### Table of point defects in crystals that contain aluminium with density of states near the Fermi level, distance to the site's neighbours and change in volume per atom

We calculated the density of states near the Fermi level, distance to the site's neighbours and change in volume per atom of 18 point defects in crystals that contain aluminium. The method was LDA. The calculations ran in GPAW 26.7.0.

```
crystal	crystal structure	defect	DOS within 0.4 eV of the Fermi level (states/eV per atom)	mean distance to neighbours (Å)	change in volume (%)
Al3B5As8	Cm	10% Si	0.133	2.3200	2.5
Al10WMo	P312	Pb-doped, cell of 36 atoms	0.203	2.8492	2.0
LiAlPI	R3m	14.3% Zn	0.204	2.3190	1.1
Al3InC3	P-6m2	16.7% Sn	0.206	2.1359	3.8
AlCu	C2/m	20% Ga	0.207	2.6464	0.2
LiAl2Pd	Heusler	Mn-doped, cell of 32 atoms	0.275	2.5224	-0.8
Al2Cu	I4/mcm	25% Li	0.287	2.8877	-1.0
BaAl4	I4/mmm	Ge-doped, +1.5% biaxial strain in the (001) plane, cell of 25 atoms	0.320	2.6504	-0.9
ScAl3	Cu3Au type	25% Ti	0.320	2.8062	-2.4
Al5InAs6	P-3m1	20% Pb	0.337	3.0891	7.3
NbAl10Mo	R-3	10% Zn	0.398	2.7772	-0.5
TiAlWC	P-3m1	25% Zn	0.416	2.8738	-0.3
AlNi	CsCl type	25% Ga	0.432	2.4575	0.4
Al4CuRu	R-3m	25% Zn	0.446	2.7019	-0.7
SrAl2	cubic Laves	25% Ba	0.515	3.4432	2.0
Hf2Al3Au	R-3m	12.5% Zr	0.634	3.0936	0.3
MnAl	P4/mmm	25% Ga	0.646	2.5981	0.2
Cr2AlC	P6_3/mmc	25% Ni	0.684	1.9466	-0.4
```

For these crystals, knowing the density of states near the Fermi level does not help to guess the change in volume per atom. No crystal in the table has a change in volume per atom above that of Al5InAs6 with 20% Pb, which is 7.3 %. No crystal has one below that of ScAl3 with 25% Ti, which is −2.4 %.